# Worked example: distance to the site's neighbours and gap between filled and empty levels of tellurium-doped crystals that contain selenium

Here we look at 11 tellurium-doped crystals that contain selenium. Their distance to the site's neighbours and gap between filled and empty levels were calculated with r2SCAN, using VASP, and are collected in the table.

| crystal | crystal structure | defect | mean distance to neighbours (Å) | gap between filled and empty levels (eV) |
|---|---|---|---|---|
| SnPb2Se3 | P-3m1 | Te-doped, cell of 24 atoms | 3.181 | 0.2 |
| Zn3HgSe2S2 | Pmm2 | Te-doped, cell of 32 atoms | 2.601 | 1.1 |
| GaSe | – | Te-doped, sheet, cell of 36 atoms | 2.635 | 2.4 |
| ZrSeS | Imma | Te-doped, cell of 24 atoms | 2.907 | 0.2 |
| CdSe | wurtzite | Te-doped, cell of 36 atoms | 2.963 | 0.6 |
| Cd3Hg3Se5S | P3m1 | Te-doped, cell of 36 atoms | 2.805 | 0.1 |
| Ga4CdSb4Se | R3m | Te-doped, cell of 30 atoms | 2.765 | 0.0 |
| MgHgSe2 | P6_3mc | Te-doped, cell of 32 atoms | 2.756 | 0.6 |
| AlCuSe2 | I-42d | Te-doped, cell of 32 atoms | 2.560 | 1.5 |
| MgSe | wurtzite | Te-doped, cell of 36 atoms | 2.745 | 3.2 |
| Pt3Se4S2 | – | Te-doped, sheet, cell of 27 atoms | 2.646 | 1.5 |

Of the crystals in the table, Te-doped MgSe has the largest gap between filled and empty levels, 3.2 eV, and Te-doped Ga4CdSb4Se the smallest, 0.0 eV. On the whole, the distance to the site's neighbours decreases as the gap between filled and empty levels increases. Not every pair follows this. Although Te-doped CdSe has a larger gap between filled and empty levels than Te-doped Ga4CdSb4Se (0.6 eV against 0.0 eV), its distance to the site's neighbours is larger (2.963 Å against 2.765 Å). If we separate the 3 crystals that contain cadmium from the rest, the mean gap between filled and empty levels is 0.2 eV for the first group and 1.3 eV for the second.